Calculations with PBEsol in Quantum ESPRESSO 7.5 gave the band gap and formation energy of 8 crystals that contain magnesium. The table below shows the results. The mean atomic mass was not computed in the calculations. It is derived from the formula.

| crystal | structure | mean atomic mass (u) | band gap (eV) | formation energy (eV/atom) |
|---|---|---|---|---|
| MgAl4SnN6 | Cm | 27.92 | 2.347 | −1.130 |
| Mg3Cu5 | Amm2 | 48.83 | 0.000 | −0.023 |
| Mg5HgTe3S3 | P3m1 | 66.76 | 0.292 | −0.866 |
| MgZr3 | Cu3Au type | 74.49 | 0.000 | 0.019 |
| Mg3Ag5 | C222 | 76.53 | 0.000 | −0.198 |
| MgSb2 | P2_1/m | 89.27 | 0.000 | −0.098 |
| LaMg2Pd9 | R-3m | 95.44 | 0.000 | −0.473 |
| MgZnHgTe3 | Imm2 | 112.18 | 0.660 | −0.426 |

The formation energy and the band gap tend to move in opposite directions. A higher formation energy usually goes with a smaller band gap. MgZnHgTe3 goes against this tendency when set beside Mg5HgTe3S3. Its formation energy is higher (−0.426 eV/atom against −0.866 eV/atom). Its band gap is larger (0.660 eV against 0.292 eV). Among these crystals, the formation energy is highest for MgZr3 and lowest for MgAl4SnN6. The values are 0.019 eV/atom and −1.130 eV/atom.